Crystals that contain phosphorus and their calculated volume per atom and density

For 17 crystals that contain phosphorus, the volume per atom and density given here were obtained from LDA calculations carried out with VASP.

| crystal | volume per atom (Å³) | density (g/cm³) |
|---|---|---|
| RbSbP2 (Fd-3m) | 45.24 | 2.470 |
| AlBP2 (P3m1) | 15.55 | 2.663 |
| ScAl2GaP4 (Pm) | 21.20 | 2.864 |
| Al3SbP2 (Imm2) | 22.67 | 3.230 |
| Cs2Zn2B2AsP3O16 (P1) | 13.88 | 3.875 |
| Ba2SbPS6 (Fm-3m) | 22.50 | 4.573 |
| Ti2GaP3 (P-6m2) | 15.32 | 4.668 |
| Cs4VTlP4 (I222) | 32.32 | 4.679 |
| In3AsP2 (Imm2) | 25.66 | 5.191 |
| In3AsP2 (P6_3mc) | 25.66 | 5.192 |
| Cu2PI (P-6m2) | 21.09 | 5.609 |
| In4Sb3P (P-43m) | 31.32 | 5.670 |
| AsPTe3 (P2/m) | 25.67 | 6.322 |
| NaCu2Au2P4 (P-3m1) | 18.31 | 6.730 |
| ThP (CsCl type) | 21.37 | 10.217 |
| Th2AsP (P4/mmm) | 22.26 | 10.629 |
| LiIr6P4 (P-6m2) | 13.77 | 14.083 |

No evident connection between the density and the volume per atom emerges from these data. Density is the mean atomic mass divided by the volume per atom. With the mass in u and the volume in Å³, multiplying the quotient by 1.6605 gives the density in g/cm³. Similar densities, 4.668 g/cm³ for Ti2GaP3 and 4.679 g/cm³ for Cs4VTlP4, go here with distinctly different volumes per atom, 15.32 Å³ and 32.32 Å³.